Computed mean nearest-neighbour distance and band gap of selected sheets that contain molybdenum

For 6 sheets that contain molybdenum, mean nearest-neighbour distance and band gap were computed at the MS2 level using GPAW and are summarized in the table.

```
crystal  mean nearest-neighbour distance (Å)  band gap (eV)
WMoS4                                 2.4025            1.8
MoS2                                  2.4061            1.7
WMoSe4                                2.5193            1.5
WMoTe4                                2.7004            1.2
MoTe2                                 2.7001            1.2
MoSeS                                 2.4468            1.6
```

Crystals with a larger band gap tend to have a smaller mean nearest-neighbour distance. For the subset of 3 crystals that contain sulfur, the mean band gap is 1.7 eV. For the remaining crystals it is 1.3 eV.